For 8 point defects in crystals that contain iron, the maximum atomic spin moment, maximum shift of a host atom, outward shift of the neighbours and density of states near the Fermi level were computed with PBE using VASP, and the results are given in the table.

\begin{tabular}{lrrrrrr}
\hline
crystal & crystal structure & defect & max. spin moment of an atom (μB) & max. shift of a host atom (Å) & mean outward shift of neighbours (Å) & DOS within 0.4 eV of the Fermi level (states/eV per atom) \\
\hline
CdFeO2 & R-3m & Cd vacancy, cell of 27 atoms & 3.760 & 0.133 & 0.126 & 0.5 \\
Fe4O3F5 & Amm2 & O vacancy (site 3 of 3), cell of 23 atoms & 3.636 & 0.516 & 0.316 & 0.5 \\
FeNiP & P-62m & Fe-on-Ni antisite, cell of 27 atoms & 1.698 & 0.042 & -0.030 & 0.7 \\
FePd & P4/mmm & Pd-on-Fe antisite, +1.2\% biaxial strain in the (001) plane, cell of 32 atoms & 3.056 & 0.044 & 0.031 & 0.8 \\
MnFePd6 & Fm-3m & Fe vacancy, cell of 31 atoms & 3.926 & 0.008 & 0.008 & 0.9 \\
ZrFe2 & cubic Laves & Fe-on-Zr antisite, cell of 24 atoms & 2.822 & 0.131 & -0.038 & 0.9 \\
MnAlFe2 & Heusler & Mn-on-Al antisite, cell of 32 atoms & 2.539 & 0.046 & -0.046 & 1.0 \\
FeNi & R-3m & Fe vacancy, cell of 31 atoms & 2.602 & 0.048 & -0.036 & 1.1 \\
\hline
\end{tabular}

- In most cases, a crystal with a larger outward shift of the neighbours than another also has the larger maximum atomic spin moment of the two.
- Against this tendency, the maximum atomic spin moment of the O vacancy in Fe4O3F5 is smaller than that of the Fe vacancy in MnFePd6, 3.636 μB as opposed to 3.926 μB, even though the O vacancy in Fe4O3F5 has the larger outward shift of the neighbours of the two (0.316 Å as opposed to 0.008 Å).
- In the case of the Fe-on-Ni antisite in FeNiP and the Fe-on-Zr antisite in ZrFe2, too, the expected relation does not hold. The outward shift of the neighbours of the Fe-on-Ni antisite in FeNiP is larger (-0.030 Å versus -0.038 Å for the Fe-on-Zr antisite in ZrFe2), but the maximum atomic spin moment of the Fe-on-Ni antisite in FeNiP is smaller (1.698 μB versus 2.822 μB).